Computed values of outward shift of the neighbours and maximum shift of a host atom for point defects in crystals that contain sulfur

LAMMPS calculations with Stillinger-Weber provided the outward shift of the neighbours and maximum shift of a host atom of the 10 point defects in crystals that contain sulfur in the table.

| crystal | crystal structure | defect | mean outward shift of neighbours (Å) | max. shift of a host atom (Å) |
|---|---|---|---|---|
| HgS | wurtzite | Hg-on-S antisite, cell of 36 atoms | 0.4 | 0.45 |
| ZnS | P3m1 | Zn vacancy (site 8 of 8), cell of 47 atoms | −0.3 | 0.34 |
| Zn2Hg2SeS3 | Pmm2 | S vacancy (site 2 of 2), cell of 31 atoms | 0.0 | 0.21 |
| Zn4Te2SeS | P-42m | Te-on-S antisite, cell of 32 atoms | 0.2 | 0.21 |
| Cd5Te2SeS2 | R3m | Te vacancy (site 1 of 2), cell of 29 atoms | −0.1 | 0.17 |
| Zn6TeSe3S2 | Pm | Zn vacancy (site 1 of 6), cell of 23 atoms | 0.0 | 0.15 |
| ZnHg2SeS2 | P3m1 | Se vacancy, cell of 23 atoms | −0.1 | 0.14 |
| Zn4TeSeS2 | P3m1 | Zn-on-Te antisite (site 1 of 2), cell of 48 atoms | −0.1 | 0.12 |
| ZnCd2Te2S | P3m1 | Cd-on-Zn antisite, cell of 24 atoms | 0.1 | 0.11 |
| ZnCd2Se2S | Imm2 | Se-on-S antisite, cell of 30 atoms | 0.1 | 0.08 |

- Among the crystals listed, the maximum shift of a host atom gives no clear indication of the outward shift of the neighbours.
- The 7 crystals that contain selenium have a mean maximum shift of a host atom of 0.15 Å, the others a mean of 0.30 Å.
- The maximum shift of a host atom ranges from 0.08 Å for the Se-on-S antisite in ZnCd2Se2S to 0.45 Å for the Hg-on-S antisite in HgS.